Listed below are the density and mean nearest-neighbour distance of 9 crystals of space group I4/mmm, as calculated using SCAN and the VASP 6.6.1 code. Only the mean atomic mass is taken directly from the formula rather than from the calculations.

```
crystal     density (g/cm³)  mean atomic mass (u)  mean nearest-neighbour distance (Å)
La2PtO4                 8.6                    77                                 2.22
Co3NiSi8                5.1                    38                                 2.29
HfCo2Si2                9.1                    71                                 2.33
CaFe2As2                6.3                    60                                 2.44
CaNi2As2                6.3                    61                                 2.49
YRh2Si2                 7.3                    70                                 2.52
TaGa2Ni                11.0                    95                                 2.65
CuAg2                  10.2                    93                                 2.69
Hf3Nb2Se10              7.5                   101                                 2.78
```

The highest density in the table is that of TaGa2Ni, at 11.0 g/cm³, whereas Co3NiSi8, at 5.1 g/cm³, has the lowest. The data suggest that the density is generally higher in crystals whose mean atomic mass is higher. An exception is Hf3Nb2Se10: its mean atomic mass (101 u) is higher than that of HfCo2Si2 (71 u), yet its density (7.5 g/cm³) is lower than that of HfCo2Si2 (9.1 g/cm³). Density equals the mean atomic mass divided by the volume per atom. For Hf3Nb2Se10, the heavier atoms are outweighed by a volume per atom of 22.4 Å³, compared with 12.9 Å³ for HfCo2Si2, and Hf3Nb2Se10 is therefore the less dense crystal.